Summary of band gap, formation energy and mean nearest-neighbour distance across crystals of space group Imm2

For 9 crystals of space group Imm2, the table lists band gap, formation energy and mean nearest-neighbour distance. These are calculated values, obtained with r2SCAN in VASP 6.6.1.

| crystal | band gap (eV) | formation energy (eV/atom) | mean nearest-neighbour distance (Å) |
|---|---|---|---|
| HfTi2NbO8 | 0.00 | -3.347 | 1.9871 |
| Au3Sn | 0.00 | 0.013 | 2.7896 |
| VMo3Si4Ge4 | 0.00 | -0.233 | 2.6065 |
| Hg7SeS6 | 0.00 | -0.199 | 2.5715 |
| NbIrRu2O8 | 0.00 | -1.591 | 1.9724 |
| ZrTa2W2C5 | 0.00 | -0.415 | 2.2093 |
| TaWMo2Si4Ge4 | 0.00 | -0.191 | 2.6475 |
| In2B3N5 | 1.67 | -0.348 | 1.6916 |
| Mg5TeSe3S | 2.39 | -1.403 | 2.5671 |

On the whole, crystals with a higher formation energy also have a larger mean nearest-neighbour distance, though not without exceptions. Take In2B3N5 and HfTi2NbO8, which do not fit: the formation energy of In2B3N5 is higher (-0.348 eV/atom, against -3.347 eV/atom for HfTi2NbO8), whilst its mean nearest-neighbour distance is smaller (1.6916 Å, against 1.9871 Å). Au3Sn has the largest mean nearest-neighbour distance in the table, at 2.7896 Å, and In2B3N5 the smallest, at 1.6916 Å.